Below are 17 boron-doped crystals. For each, change in volume per atom and distance to the site's neighbours were computed with r2SCAN in VASP.

| crystal | crystal structure | defect | change in volume (%) | mean distance to neighbours (Å) |
|---|---|---|---|---|
| Li2SiO3 | Cmc2_1 | B-doped, cell of 36 atoms | -2.3 | 1.4792 |
| BeO | P4_2/mnm | B-doped, cell of 32 atoms | 1.7 | 1.5129 |
| Si5GeN8 | Cc | B-doped, cell of 28 atoms | -2.2 | 1.5971 |
| Si5C | P2/m | B-doped, cell of 24 atoms | 1.0 | 1.6758 |
| Si4SnC5 | P3m1 | B-doped, cell of 40 atoms | -1.7 | 1.8132 |
| SiC | P3m1 | B-doped, cell of 40 atoms | 1.2 | 1.9472 |
| Si5SnC6 | P3m1 | B-doped, cell of 48 atoms | 0.9 | 1.9546 |
| WSiC2 | R3m | B-doped, cell of 28 atoms | 0.8 | 2.0777 |
| Si7Ge6C | R3 | B-doped, cell of 28 atoms | -2.7 | 2.1046 |
| Si5Ge7 | P3m1 | B-doped, cell of 36 atoms | -2.5 | 2.1047 |
| Cr23C6 | Fm-3m | B-doped, cell of 29 atoms | 0.7 | 2.1275 |
| SiGe5 | P3m1 | B-doped, cell of 36 atoms | -2.3 | 2.1498 |
| Nb2PC | P6_3/mmc | B-doped, cell of 32 atoms | 0.4 | 2.2666 |
| HfTaC2 | P4/mmm | B-doped, cell of 32 atoms | 0.6 | 2.2791 |
| MgSnSb2 | R3m | B-doped, cell of 28 atoms | -4.4 | 2.3664 |
| InN | rock salt | B-doped, cell of 32 atoms | 1.7 | 2.3713 |
| Y2H2C | P-3m1 | B-doped, cell of 30 atoms | 1.4 | 2.6007 |

B-doped Y2H2C has the largest distance to the site's neighbours in the table, 2.6007 Å. B-doped Li2SiO3 has the smallest distance to the site's neighbours, 1.4792 Å. Here the distance to the site's neighbours of a crystal does not help to predict its change in volume per atom. B-doped WSiC2 and B-doped Si7Ge6C match in distance to the site's neighbours (2.0777 Å, 2.1046 Å) but not in change in volume per atom (0.8 %, -2.7 %). The crystals that contain silicon, 10 of them, have a mean distance to the site's neighbours of 1.8904 Å. For those that do not, it is 2.2178 Å.